Outward shift of the neighbours, defect formation energy and maximum shift of a host atom of sulfur vacancies

This table holds outward shift of the neighbours, defect formation energy and maximum shift of a host atom of 7 sulfur vacancies. Each value is a SevenNet-l3i5 result from SevenNet.

```
crystal     crystal structure                                     defect  mean outward shift of neighbours (Å)  defect formation energy (eV)  max. shift of a host atom (Å)
Sb2Te2S                     –         S vacancy, sheet, cell of 34 atoms                                  0.24                         0.255                            0.4
LiGaSeS                  P3m1                S vacancy, cell of 35 atoms                                  0.32                         1.396                            0.4
Li3PS4                  I-42m                S vacancy, cell of 31 atoms                                 −0.31                         1.573                            0.8
Mg2SnS3                  Immm  S vacancy (site 2 of 2), cell of 29 atoms                                 −0.04                         2.181                            0.5
CdS               zinc blende                S vacancy, cell of 31 atoms                                 −0.54                         2.931                            0.5
Zn3Be2SeS4                R3m  S vacancy (site 4 of 4), cell of 39 atoms                                 −0.26                         3.717                            0.5
ZnS                       R3m  S vacancy (site 3 of 5), cell of 29 atoms                                 −0.27                         3.934                            0.6
```

Of all entries, the S vacancy in LiGaSeS shows the largest outward shift of the neighbours (0.32 Å) and the S vacancy in CdS the smallest (−0.54 Å). As a rule, where the outward shift of the neighbours is larger, the maximum shift of a host atom is smaller. The tendency does not always hold. For the S vacancy in ZnS, the outward shift of the neighbours is larger than for the S vacancy in CdS (−0.27 Å against −0.54 Å), and still its maximum shift of a host atom is larger (0.6 Å against 0.5 Å).

Energies are for neutral defects, with atoms taken from or given to the pure elements.